In this table, 13 crystals that contain niobium appear with their density, mean nearest-neighbour distance and density of states near the Fermi level. None of the numbers were measured. All were calculated with PBEsol in the unnamed plane-wave code.

```
crystal      structure  density (g/cm³)  mean nearest-neighbour distance (Å)  DOS within 0.2 eV of the Fermi level (states/eV per atom)
HfTaNb2N4         P3m1           11.717                               2.1934                                                      0.183
BaSrHfNbO6       F-43m            7.197                               2.1969                                                      0.214
Ta5NbC3             Cm           13.975                               2.1763                                                      0.242
NbWO5             I4mm            4.636                               1.8677                                                      0.272
Hf2TiNb2C5         R3m            9.602                               2.2275                                                      0.295
KScNb2O6          Amm2            4.741                               2.0676                                                      0.327
ZrNb2MoN4        P-6m2            8.427                               2.1772                                                      0.382
NbMoN2           P-3m1            8.844                               2.1776                                                      0.382
Nb2GaC             R3m            7.853                               2.3275                                                      0.388
NbCd3       Cu3Au type            9.431                               2.9917                                                      0.416
TiNbAl4           Amm2            4.383                               2.7029                                                      0.424
NbMo3As4            Pm            8.688                               2.5291                                                      0.588
TiNbCo4          F-43m            8.700                               2.4592                                                      1.482
```

At the top end of the mean nearest-neighbour distance range stands NbCd3 with 2.9917 Å. The bottom end is NbWO5 with 1.8677 Å. As a tendency, mean nearest-neighbour distance and density of states near the Fermi level rise together. Entries with a larger mean nearest-neighbour distance generally show a higher density of states near the Fermi level. Against this tendency, HfTaNb2N4 has a larger mean nearest-neighbour distance than KScNb2O6 (2.1934 Å against 2.0676 Å) but a lower density of states near the Fermi level (0.183 states/eV per atom against 0.327 states/eV per atom). In the comparison of BaSrHfNbO6 with ZrNb2MoN4, the tendency breaks down as well. The mean nearest-neighbour distance is larger for BaSrHfNbO6 (2.1969 Å) than for ZrNb2MoN4 (2.1772 Å), but the density of states near the Fermi level of BaSrHfNbO6, 0.214 states/eV per atom, is lower than the 0.382 states/eV per atom found for ZrNb2MoN4.